Point defects in crystals that contain boron: distance to the site's neighbours and maximum gap near the Fermi level

Below you'll find the distance to the site's neighbours and maximum gap near the Fermi level of 12 point defects in crystals that contain boron. Everything was calculated in the unnamed code at the r2SCAN+rVV10 level.

| crystal | crystal structure | defect | mean distance to neighbours (Å) | max. gap near the Fermi level (eV) |
|---|---|---|---|---|
| CuBSe2 | I-42d | I-doped, cell of 32 atoms | 2.454 | 0.68 |
| AlBAs2 | P-4m2 | 6.25% Si | 2.396 | 0.90 |
| Ga3B4P7 | I-4m2 | 6.67% Ge | 2.295 | 0.58 |
| BaBBiS4 | P-1 | Zn-doped, cell of 42 atoms | 2.193 | 1.91 |
| AlBN2 | Pmc2_1 | Pb-doped, cell of 32 atoms | 2.174 | 2.01 |
| B | R-3m | Mn-doped, cell of 48 atoms | 2.080 | 0.58 |
| AlBO3 | R-3c | Zn-doped, cell of 40 atoms | 2.043 | 6.78 |
| AgBC4N4 | P-43m | Ga-doped, cell of 40 atoms | 1.944 | 4.42 |
| BaGeB2O6 | R-3 | P-doped, cell of 40 atoms | 1.884 | 1.88 |
| BN | P6_3/mmc | Fe-doped, cell of 48 atoms | 1.838 | 1.59 |
| BP | R3m | O-doped, cell of 50 atoms | 1.562 | 0.65 |
| AlB2PN2 | Cm | 5% O | 1.417 | 0.76 |

With distance to the site's neighbours at 2.080 Å and 2.043 Å, Mn-doped B and Zn-doped AlBO3 are practically twins there, but not in maximum gap near the Fermi level, where they have 0.58 eV and 6.78 eV. There's no obvious trend connecting distance to the site's neighbours with maximum gap near the Fermi level in these data. The 3 crystals that contain phosphorus have a mean maximum gap near the Fermi level of 0.66 eV, the rest 2.31 eV.